Table of bulk modulus, Debye temperature, density and Poisson's ratio for crystals that contain indium

Listed here are the bulk modulus, Debye temperature, density and Poisson's ratio of 10 crystals that contain indium. Each value was computed with MACE-MPA-0 in MACE.

| crystal | structure | bulk modulus (GPa) | elastic Debye temperature (K) | density (g/cm³) | Poisson's ratio |
|---|---|---|---|---|---|
| InCu2Au2Bi | I4mm | 75.21 | 156.76 | 11.9 | 0.3846 |
| ScInCdSe4 | P222 | 23.27 | 164.85 | 4.5 | 0.2965 |
| In5As4P | Imm2 | 56.08 | 225.03 | 5.2 | 0.3248 |
| Al4InSb5 | R3m | 48.96 | 239.49 | 4.4 | 0.2985 |
| Al4In2Sb3As3 | Cm | 53.97 | 252.47 | 4.5 | 0.3044 |
| Al3In2As5 | Imm2 | 66.02 | 281.63 | 4.4 | 0.3167 |
| ScIn3Fe2S8 | R-3m | 75.49 | 309.88 | 4.2 | 0.3360 |
| La2ScInO6 | P4/mmm | 155.90 | 474.29 | 6.3 | 0.2930 |
| ScGa4In3O12 | C2/m | 162.04 | 500.10 | 6.0 | 0.3096 |
| AlGa2InO6 | R3 | 183.60 | 567.46 | 6.1 | 0.3022 |

- Most pairs of crystals follow one pattern. The one with the higher Debye temperature also has the higher bulk modulus.
- An exception is Al4InSb5. It has a higher Debye temperature than InCu2Au2Bi (239.49 K and 156.76 K), yet a lower bulk modulus (48.96 GPa and 75.21 GPa).
- At 183.60 GPa, the bulk modulus of AlGa2InO6 is the highest here. The bulk modulus of ScInCdSe4, 23.27 GPa, is the lowest.